Point defects in crystals that contain oxygen and their calculated maximum gap near the Fermi level, maximum atomic spin moment and change in volume per atom

We have now completed PBEsol calculations in VASP 6.6.1 for 12 point defects in crystals that contain oxygen, and the table below gives the resulting maximum gap near the Fermi level, maximum atomic spin moment and change in volume per atom for each of them.

| crystal | crystal structure | defect | max. gap near the Fermi level (eV) | max. spin moment of an atom (μB) | change in volume (%) |
|---|---|---|---|---|---|
| BiVO4 | I4_1/amd | Si-doped, cell of 36 atoms | 2.07 | 0.831 | −2.0 |
| WSnO4 | P2_13 | In-doped, cell of 24 atoms | 1.51 | 0.405 | −1.1 |
| TiMnO3 | R3c | Ni-doped, cell of 40 atoms | 0.39 | 4.143 | −0.8 |
| Zr3HfO8 | P-4m2 | 6.25% N | 2.93 | 0.420 | 0.3 |
| MgZnO2 | P3m1 | Mn-doped, cell of 36 atoms | 0.71 | 4.305 | 0.5 |
| LaCuO2 | R-3m | Zn-doped, cell of 32 atoms | 2.06 | 0.115 | 0.5 |
| MgZn4CdO6 | Pmm2 | Mn-doped, cell of 24 atoms | 0.27 | 4.196 | 0.6 |
| Si3GeO8 | Cmmm | N-doped, cell of 24 atoms | 3.05 | 0.528 | 0.8 |
| ZnSnO3 | R3c | Au-doped, cell of 40 atoms | 0.80 | 0.505 | 1.7 |
| LiTaO3 | R3c | 16.7% N | 1.91 | 0.508 | 2.4 |
| LaAlO3 | R-3c | Pd-doped, cell of 40 atoms | 1.76 | 0.565 | 2.6 |
| YTiAl2O6 | R3 | 12.5% Pb | 1.94 | 0.861 | 4.7 |

As far as this table shows, the maximum atomic spin moment and the change in volume per atom vary independently of each other. The change in volume per atom ranges from −2.0 % for Si-doped BiVO4 up to 4.7 % for YTiAl2O6 with 12.5% Pb.